## Net spin moment per atom and volume per atom of crystals of four elements

The following table gives net spin moment per atom and volume per atom for 11 crystals of four elements, as calculated by VASP at the PBE level. Mean atomic mass is derived from the formula, not from the calculations.

| crystal | net moment per atom (μB) | volume per atom (Å³) | mean atomic mass (u) |
|---|---|---|---|
| Cr4GaB2C (P6_3/mmc) | 0.00 | 10.10 | 38.9 |
| V2CrFe2Si3 (Ibam) | 0.46 | 12.10 | 43.7 |
| Mn6Cu2CO (P4/mmm) | 1.86 | 12.06 | 48.5 |
| Nb2IrRuO8 (Cmmm) | 0.08 | 11.47 | 50.6 |
| BaSr2Ru3O9 (Cmmm) | 0.36 | 12.72 | 50.7 |
| Sc2Fe3Ru3C2 (P-4m2) | 0.23 | 12.51 | 58.5 |
| Al3CoNiIr (P3m1) | 0.15 | 12.66 | 65.1 |
| Fe5NiGeSn (Amm2) | 1.45 | 12.93 | 66.2 |
| LaFe9Co2Re (Imm2) | 1.64 | 13.28 | 72.7 |
| V3CrNi10Pt2 (Pmm2) | 0.10 | 11.82 | 73.9 |
| LuMnGa2In2 (Cmcm) | 0.52 | 21.03 | 99.8 |

Of all entries, Mn6Cu2CO has the largest net spin moment per atom, at 1.86 μB, and Cr4GaB2C the smallest, at 0.00 μB. The data show a general tendency for volume per atom to increase as net spin moment per atom increases.

The tendency does not hold for Mn6Cu2CO compared with BaSr2Ru3O9. Although Mn6Cu2CO has the larger net spin moment per atom (1.86 μB, against 0.36 μB for BaSr2Ru3O9), its volume per atom of 12.06 Å³ is smaller than the 12.72 Å³ of BaSr2Ru3O9. Mean net spin moment per atom: 0.19 μB for the 3 crystals that contain chromium, 0.79 μB for the rest.